**A table of change in volume per atom and density of states near the Fermi level for point defects in crystals that contain tantalum**

This table brings together 12 point defects in crystals that contain tantalum and their change in volume per atom and density of states near the Fermi level. The numbers come from r2SCAN calculations run in VASP 6.6.1.

```
crystal	crystal structure	defect	change in volume (%)	DOS within 0.4 eV of the Fermi level (states/eV per atom)
Ta7Nb	Im-3m	Ti-doped, cell of 32 atoms	-0.21	1.3
TiTaSi2	R-3m	14.3% Zr	1.01	0.5
TaWMo3P5	P3m1	20% Se	2.76	0.5
TiTaNb4N6	P3m1	16.7% C	1.22	0.3
Hf2TaNbN4	P-6m2	Sn-doped, cell of 32 atoms	1.48	0.3
TaNbN2	P-3m1	12.5% S	5.43	0.3
TaC	P6_3mc	B-doped, cell of 32 atoms	0.61	0.3
ZrTa3C4	C2/m	8.33% W	-0.43	0.3
ZrTa7C8	P2/m	6.25% N	-0.25	0.3
Ta3AlC2	P6_3/mmc	16.7% Zr	3.17	0.3
Hf3Ta2NbC6	Pmm2	8.33% N	-0.30	0.2
TaN	WC type	Se-doped, cell of 36 atoms	3.51	0.1
```

No crystal here goes above the change in volume per atom of TaNbN2 with 12.5% S, which is 5.43 %, or below that of ZrTa3C4 with 8.33% W, which is -0.43 %. Sorting by change in volume per atom leaves the density of states near the Fermi level scattered without a clear pattern. On average, the change in volume per atom is 2.91 % for the 4 crystals that contain nitrogen and 0.79 % for the rest.